## Work function, surface energy and density of states near the Fermi level of films with (001) faces: calculated values

For 10 films with (001) faces, the work function, surface energy and density of states near the Fermi level were calculated with VASP 6.6.1 at the PBE level. The results are given in the table.

```
crystal        crystal structure    film  work function (eV)  surface energy (J/m²)  DOS within 0.2 eV of the Fermi level (states/eV per atom)
Ru(001)                      fcc  21.0 Å                4.85                   2.94                                                      1.299
Nb3Mo4(001)                 C2/m   7.1 Å                3.62                   2.90                                                      1.052
Zr2HfN3(001)                Immm   4.9 Å                3.17                   2.58                                                      0.686
Ta2C(001)                  Fd-3m   4.4 Å                3.94                   2.30                                                      0.655
Al2Ga(001)                  C2/m   9.4 Å                3.99                   0.65                                                      0.444
NiPdSi2(001)              P2_1/m  11.9 Å                4.58                   1.64                                                      0.436
InTe(001)              rock salt  12.6 Å                4.39                   0.15                                                      0.434
Cu(001)                      fcc   9.1 Å                4.48                   1.43                                                      0.285
HfTiSi4(001)                C2/m  21.7 Å                4.22                   1.48                                                      0.220
CoNi2Si6(001)               Immm  17.1 Å                4.75                   1.29                                                      0.180
```

The density of states near the Fermi level ranges from 0.180 states/eV per atom for CoNi2Si6(001) to 1.299 states/eV per atom for Ru(001). The density of states near the Fermi level and the surface energy are found to rise together in most cases.

A departure from this tendency is seen for Al2Ga(001) and HfTiSi4(001). Although the density of states near the Fermi level of Al2Ga(001) (0.444 states/eV per atom) is higher than that of HfTiSi4(001) (0.220 states/eV per atom), its surface energy is lower, at 0.65 J/m² against 1.48 J/m². For InTe(001) relative to CoNi2Si6(001), too, the tendency is not observed. With 0.434 states/eV per atom against 0.180 states/eV per atom, the density of states near the Fermi level of InTe(001) is higher, whereas its surface energy of 0.15 J/m² is lower than the value of 1.29 J/m² found for CoNi2Si6(001). For NiPdSi2(001) and InTe(001), the density of states near the Fermi level is nearly identical (0.436 states/eV per atom and 0.434 states/eV per atom), but the surface energy differs markedly (1.64 J/m² and 0.15 J/m²).